Calculated volume per atom, density and band gap, crystals that contain rubidium

The table covers 10 crystals that contain rubidium. Their volume per atom, density and band gap were not measured but calculated, using WC as implemented in GPAW. The mean atomic mass was worked out from the formula and was not part of the computed results.

| crystal | structure | volume per atom (Å³) | mean atomic mass (u) | density (g/cm³) | band gap (eV) |
|---|---|---|---|---|---|
| RbBiS2 | R-3m | 28.0 | 90 | 5.3 | 1.3 |
| Rb2SiF6 | Fm-3m | 16.8 | 35 | 3.4 | 7.3 |
| Rb2PdBr6 | Fm-3m | 30.7 | 84 | 4.5 | 0.4 |
| RbLaS2 | R-3m | 29.7 | 72 | 4.0 | 2.5 |
| Rb3BrO | Pm-3m | 32.5 | 70 | 3.6 | 0.5 |
| RbBi2 | cubic Laves | 36.2 | 168 | 7.7 | 0.0 |
| Rb2CdHgF6 | Fm-3m | 18.0 | 60 | 5.5 | 1.7 |
| RbMnSb | P4/nmm | 30.4 | 87 | 4.8 | 0.0 |
| Rb2InAuBr6 | Fm-3m | 32.4 | 96 | 4.9 | 0.0 |
| Rb2TeBr6 | Fm-3m | 34.4 | 86 | 4.2 | 1.8 |

Where the band gap was larger, the mean atomic mass was mostly lower. Rb2TeBr6 and Rb3BrO did not fit this. The band gap of Rb2TeBr6 was larger (1.8 eV against 0.5 eV), but its mean atomic mass, 86 u, was higher than the 70 u of Rb3BrO.